We report here the minimum direct gap, surface energy, mean nearest-neighbour distance and ionisation energy of 9 films that contain selenium, as calculated at the PBE+D3(BJ) level in CP2K.

| crystal | crystal structure | film | minimum direct gap (eV) | surface energy (J/m²) | mean nearest-neighbour distance (Å) | ionisation energy (eV) |
|---|---|---|---|---|---|---|
| Rb2Se(111) | antifluorite | 4.6 Å | 1.80 | 0.216 | 3.5023 | 2.86 |
| Hg2TeSe(110) | Pmc2_1 | 3.9 Å | 0.98 | 0.235 | 2.6828 | 5.18 |
| BiSb3Te4Se2(010) | Cm | 4.2 Å | 1.23 | 0.406 | 2.7361 | 4.73 |
| CdSe(10-10) | wurtzite | 14.9 Å | 1.07 | 0.408 | 2.6304 | 5.66 |
| ZnCdSeS(11-20) | R3m | 8.1 Å | 1.77 | 0.529 | 2.3879 | 5.89 |
| Ga2Se3(010) | Cc | 11.7 Å | 1.31 | 0.541 | 2.3884 | 5.23 |
| AlAgSeS(010) | Cc | 8.3 Å | 1.97 | 0.612 | 2.3581 | 5.83 |
| LaBiSe2O(100) | P4/nmm | 8.2 Å | 0.69 | 0.683 | 2.5409 | 4.89 |
| RbLuSe2(11-20) | R-3m | 6.2 Å | 1.52 | 0.779 | 2.8970 | 3.94 |

We find no evident correlation between the mean nearest-neighbour distance and the minimum direct gap across these crystals. The largest minimum direct gap in the table is that of AlAgSeS(010) (1.97 eV), and the smallest is that of LaBiSe2O(100) (0.69 eV).